Calculated mean nearest-neighbour distance and longitudinal speed of sound of crystals of space group P31m

The table contains 10 crystals of space group P31m. For each crystal it shows the mean nearest-neighbour distance and longitudinal speed of sound, calculated with SevenNet-l3i5 in SevenNet.

| crystal | mean nearest-neighbour distance (Å) | longitudinal speed of sound (km/s) |
|---|---|---|
| Al5GaN6 | 1.91 | 9.592 |
| Al6AsN5 | 1.96 | 8.772 |
| TaNb2Si9C12 | 1.93 | 8.186 |
| Al2Ga3InN6 | 1.95 | 7.314 |
| AlGa3In2N6 | 1.97 | 6.598 |
| MgZn5O6 | 2.00 | 6.016 |
| Si6Ge5Sn | 2.44 | 5.208 |
| Si6GeSn5 | 2.56 | 4.459 |
| Mg2ZnCd3Te6 | 2.78 | 3.286 |
| MgZn2Cd3Te6 | 2.76 | 3.268 |

- The table shows a tendency for the mean nearest-neighbour distance to decrease as the longitudinal speed of sound increases. Some crystals do not fit this tendency.
- Al6AsN5 and TaNb2Si9C12 do not follow this tendency. Al6AsN5 has the higher longitudinal speed of sound (8.772 km/s against 8.186 km/s), but its mean nearest-neighbour distance is larger (1.96 Å against 1.93 Å).
- Averaged over the 4 crystals that contain aluminium, the longitudinal speed of sound is 8.069 km/s. Averaged over the rest, it is 5.071 km/s.